### Computed densities of states at the Fermi level of selected crystals that contain silicon

The densities of states at the Fermi level of 7 crystals that contain silicon were obtained from LDA (VWN) calculations performed with FLEUR MaX-R8.1 and are collected in the table. All structures had been relaxed previously, using PBEsol. The mean atomic mass is not a result of the calculations but follows directly from the chemical formula.

```
crystal            mean atomic mass (u)  DOS at the Fermi level (states/eV per atom)
CoNi2Si6 (Immm)                    38.3                                         0.15
CoPt2Si6 (Immm)                    68.6                                         0.16
CoPd2Si6 (Immm)                    48.9                                         0.20
NiSi (Pmmn)                        43.4                                         0.27
HfVCoSi2 (I-4m2)                   68.9                                         0.68
Ta3Ni3SiGe2 (P-6)                  99.1                                         0.88
CePd2Si2 (I4/mmm)                  81.8                                         1.13
```

The highest density of states at the Fermi level in the table is found for CePd2Si2 (1.13 states/eV per atom), and the lowest for CoNi2Si6 (0.15 states/eV per atom). Where the density of states at the Fermi level is higher, the mean atomic mass is mostly higher too.

NiSi goes against this: its density of states at the Fermi level is higher than that of CoPt2Si6 (0.27 states/eV per atom against 0.16 states/eV per atom), yet its mean atomic mass is lower (43.4 u against 68.6 u). When the crystals are divided according to whether they contain cobalt, mean densities of states at the Fermi level of 0.30 states/eV per atom (for the 4 that do) and 0.76 states/eV per atom (for the others) are found.